**Computed formation energy and mean nearest-neighbour distance for crystals of space group P-6m2 that contain nitrogen**

Below are calculated values for 14 crystals of space group P-6m2 that contain nitrogen. The table gives the formation energy and mean nearest-neighbour distance, computed with r2SCAN in VASP 6.6.1.

```
crystal    formation energy (eV/atom)  mean nearest-neighbour distance (Å)
HfTaN2                        -1.5855                               2.2196
Cr5W2N7                       -0.3686                               2.0637
La2ZrS2N2                     -1.6686                               2.5096
La2HfS2N2                     -1.6759                               2.4885
V5W2N7                        -1.0787                               2.0890
NbVCN                         -0.8394                               2.0461
La2TiS2N2                     -1.4722                               2.4243
TaNb4N5                       -1.3763                               2.2279
Zr3CN2                        -1.5831                               2.2883
HfNb5N6                       -1.3310                               2.2279
Ta4VN5                        -1.3240                               2.1901
TaNbN2                        -1.3694                               2.2272
RuMo2N3                       -0.1109                               2.1323
TaNb2CN2                      -1.0309                               2.2228
```

The formation energy is highest for RuMo2N3 (-0.1109 eV/atom) and lowest for La2HfS2N2 (-1.6759 eV/atom). Crystals with a higher formation energy mostly have a smaller mean nearest-neighbour distance. Compare HfNb5N6 with HfTaN2. The formation energy is -1.3310 eV/atom for HfNb5N6 and -1.5855 eV/atom for HfTaN2. The mean nearest-neighbour distance is 2.2279 Å for HfNb5N6 and 2.2196 Å for HfTaN2, so it is larger for the crystal with the higher formation energy. The 3 crystals that contain sulfur have a mean formation energy of -1.6056 eV/atom. The others have a mean of -1.0907 eV/atom.